### Density and mean nearest-neighbour distance of crystals of space group P2_13 that contain selenium

This table gives density and mean nearest-neighbour distance for 8 crystals of space group P2_13 that contain selenium. The values are not measured. They were calculated with PBEsol, using the unnamed plane-wave code. The column with the mean atomic mass was not calculated. It is obtained from the formula of each crystal.

```
crystal  mean atomic mass (u)  density (g/cm³)  mean nearest-neighbour distance (Å)
NiSbSe                  86.47             7.87                                 2.48
PdAsSe                  86.77             7.70                                 2.47
RuTeSe                 102.55             8.77                                 2.54
PbSeO                  100.72             8.66                                 2.43
PdTeSe                 104.33             8.09                                 2.62
GeSeO                   55.87             6.33                                 2.18
MoSeO                   63.64             7.37                                 2.23
SnSeO                   71.23             6.91                                 2.33
```

As a rule of thumb for this table, the higher the mean atomic mass, the larger the mean nearest-neighbour distance. Not every pair of crystals follows it. The tendency does not hold for PbSeO and NiSbSe. For PbSeO, the mean atomic mass is 100.72 u and the mean nearest-neighbour distance is 2.43 Å. For NiSbSe, they are 86.47 u and 2.48 Å. So PbSeO has the higher mean atomic mass but the smaller mean nearest-neighbour distance. PdTeSe has the largest mean nearest-neighbour distance, 2.62 Å. GeSeO has the smallest, 2.18 Å.